The table lists 13 crystals that contain lithium together with their volume per atom, band gap and bulk modulus, calculated with PBEsol in VASP.

\begin{tabular}{lrrr}
\hline
crystal & volume per atom (Å³) & band gap (eV) & bulk modulus (GPa) \\
\hline
LiInC12 (P6/mmm) & 11.27 & 0.0 & 105.82 \\
Li3Hg (Cu3Au type) & 17.07 & 0.0 & 27.18 \\
Li3TlTe3 (Pm-3m) & 29.77 & 0.0 & 30.51 \\
Ca2LiGa (Heusler) & 25.32 & 0.0 & 30.67 \\
Li2HI (P4/mmm) & 19.99 & 2.8 & 23.38 \\
LiTaO3 (P6\_322) & 9.79 & 3.2 & 191.93 \\
LiAuO (Cmme) & 14.45 & 1.1 & 69.24 \\
Li9Bi2Sb (Immm) & 17.92 & 0.5 & 31.17 \\
LiSc3Pd4 (Im-3m) & 16.50 & 0.0 & 111.28 \\
LiAg2 (P2/m) & 15.84 & 0.0 & 67.85 \\
Li2AgSn (Heusler) & 16.45 & 0.0 & 48.34 \\
Li4H3I (Pm-3m) & 15.51 & 3.4 & 26.30 \\
LiTiS2 (R-3m) & 15.31 & 0.0 & 71.54 \\
\hline
\end{tabular}

The bulk modulus ranges from 23.38 GPa for Li2HI to 191.93 GPa for LiTaO3. Crystals with a higher bulk modulus tend to have a smaller volume per atom. A counterexample is provided by Li9Bi2Sb and Li4H3I. The bulk modulus is 31.17 GPa for Li9Bi2Sb and 26.30 GPa for Li4H3I, so that of Li9Bi2Sb is higher. The volume per atom is 17.92 Å³ for Li9Bi2Sb and 15.51 Å³ for Li4H3I, so that of Li9Bi2Sb is larger.